Results for crystals of space group Pmm2: formation energy and mean nearest-neighbour distance

We consider 11 crystals of space group Pmm2. Their formation energy and mean nearest-neighbour distance were computed in the unnamed plane-wave code at the r2SCAN level and are listed below. The mean atomic mass depends only on the formula. It is therefore not an outcome of the calculations.

```
crystal       formation energy (eV/atom)  mean nearest-neighbour distance (Å)  mean atomic mass (u)
ZrHfTi2N4                          -1.80                                 2.18                    53
ZrHf2GeO8                          -3.10                                 2.00                    54
Ga3BSbP3                           -0.22                                 2.29                    54
MgZr2PbS6                          -1.37                                 2.45                    61
ZrTi2Pb3O9                         -2.59                                 2.02                    64
HfTi2TaSi4                         -0.42                                 2.59                    71
Zn3Ag3Si2                           0.24                                 2.72                    72
RbCeSeO                            -2.15                                 2.57                    80
Ba10Al10InSn                       -0.40                                 3.18                    85
PtRu11                              0.00                                 2.63                   109
NiPtMo2                            -0.15                                 2.67                   111
```

The mean nearest-neighbour distance and the mean atomic mass tend to rise together. Where the mean nearest-neighbour distance is larger, the mean atomic mass is mostly higher too. Compare Ga3BSbP3 and ZrTi2Pb3O9. The mean nearest-neighbour distance of Ga3BSbP3 is larger, at 2.29 Å against 2.02 Å. Yet its mean atomic mass is lower: 54 u against 64 u.

Of all entries, Ba10Al10InSn has the largest mean nearest-neighbour distance (3.18 Å). At the other end stands ZrHf2GeO8, with 2.00 Å. In mean nearest-neighbour distance, HfTi2TaSi4 and PtRu11 are nearly alike, at 2.59 Å and 2.63 Å. In mean atomic mass they differ clearly, at 71 u and 109 u.